Calculated maximum zone-centre phonon frequency without LO shift, minimum direct gap and density for crystals that contain phosphorus

Below are the calculated maximum zone-centre phonon frequency without LO shift, minimum direct gap and density of 10 crystals that contain phosphorus. The calculations used r2SCAN+D3(BJ)-ATM as implemented in the unnamed code. The mean atomic mass in the table comes from the formula of each crystal rather than from the calculations.

<table>
<tr><th>crystal</th><th>structure</th><th>mean atomic mass (u)</th><th>max. phonon at Γ, no LO shift (cm⁻¹)</th><th>minimum direct gap (eV)</th><th>density (g/cm³)</th></tr>
<tr><td>TaPBr8</td><td>P2/m</td><td>85.1</td><td>259.23</td><td>0.5</td><td>4.820</td></tr>
<tr><td>Ga5InP6</td><td>Cm</td><td>54.1</td><td>390.57</td><td>1.8</td><td>4.295</td></tr>
<tr><td>AlIn3P4</td><td>P-43m</td><td>61.9</td><td>400.60</td><td>1.8</td><td>4.275</td></tr>
<tr><td>MgCdSn2P4</td><td>I-4</td><td>62.3</td><td>369.74</td><td>1.4</td><td>4.142</td></tr>
<tr><td>CaCdSn2P4</td><td>I-4</td><td>64.2</td><td>353.53</td><td>1.2</td><td>3.964</td></tr>
<tr><td>Al3CuP2Se2</td><td>P-4m2</td><td>45.5</td><td>458.91</td><td>1.2</td><td>3.630</td></tr>
<tr><td>Al2AsP</td><td>Pmn2_1</td><td>40.0</td><td>438.00</td><td>1.7</td><td>3.093</td></tr>
<tr><td>Al4B4As3PN4</td><td>P-6m2</td><td>28.9</td><td>1021.39</td><td>0.6</td><td>3.086</td></tr>
<tr><td>Al3AsP2</td><td>P3m1</td><td>36.3</td><td>448.60</td><td>2.9</td><td>2.859</td></tr>
<tr><td>Al5GaP6</td><td>P31m</td><td>32.5</td><td>446.23</td><td>2.5</td><td>2.660</td></tr>
</table>

The maximum zone-centre phonon frequency without LO shift ranges from 259.23 cm⁻¹ for TaPBr8 to 1021.39 cm⁻¹ for Al4B4As3PN4. In most pairs of crystals, the one with the higher mean atomic mass has the lower maximum zone-centre phonon frequency without LO shift. The comparison of Al3CuP2Se2 with Al5GaP6 runs against the tendency: the mean atomic mass of Al3CuP2Se2 is higher (45.5 u against 32.5 u), whereas its maximum zone-centre phonon frequency without LO shift is higher (458.91 cm⁻¹ against 446.23 cm⁻¹). The 3 crystals that contain arsenic have a mean maximum zone-centre phonon frequency without LO shift of 636.00 cm⁻¹, compared with 382.69 cm⁻¹ for the others.